Collected below are the mean nearest-neighbour distance, phonon-limited resistivity at 300 K and basal-plane Drude plasma energy of 11 crystals of space group I4/mmm, obtained from r2SCAN calculations carried out with the unnamed code.

```
crystal   mean nearest-neighbour distance (Å)  resistivity from phonons at 300 K (μΩ cm)  basal-plane Drude plasma energy (eV)
Ta3Nb2                                   2.86                                      18.06                                 8.751
PdPt2                                    2.77                                      10.94                                 7.697
Ta3Pd2                                   2.74                                      19.87                                 5.728
Pt2Rh                                    2.73                                      11.47                                 8.140
TaSi2                                    2.67                                       9.79                                 6.226
CuRh2                                    2.63                                      14.38                                 6.250
CaCu2Ge2                                 2.58                                       9.92                                 5.470
V2Ga                                     2.57                                      29.04                                 4.714
TaNi3                                    2.54                                       9.60                                 4.477
VNi3                                     2.47                                      13.57                                 3.898
HfCo2Si2                                 2.35                                      12.27                                 3.789
```

Where the mean nearest-neighbour distance is larger, the basal-plane Drude plasma energy is usually higher too. Counter to this trend, the mean nearest-neighbour distance of Ta3Pd2 (2.74 Å) is larger than that of CuRh2 (2.63 Å), and yet the basal-plane Drude plasma energy of Ta3Pd2 (5.728 eV) is lower than that of CuRh2 (6.250 eV). Similar as they are in mean nearest-neighbour distance (2.74 Å for Ta3Pd2, 2.73 Å for Pt2Rh), these two crystals are far apart in basal-plane Drude plasma energy (5.728 eV and 8.140 eV).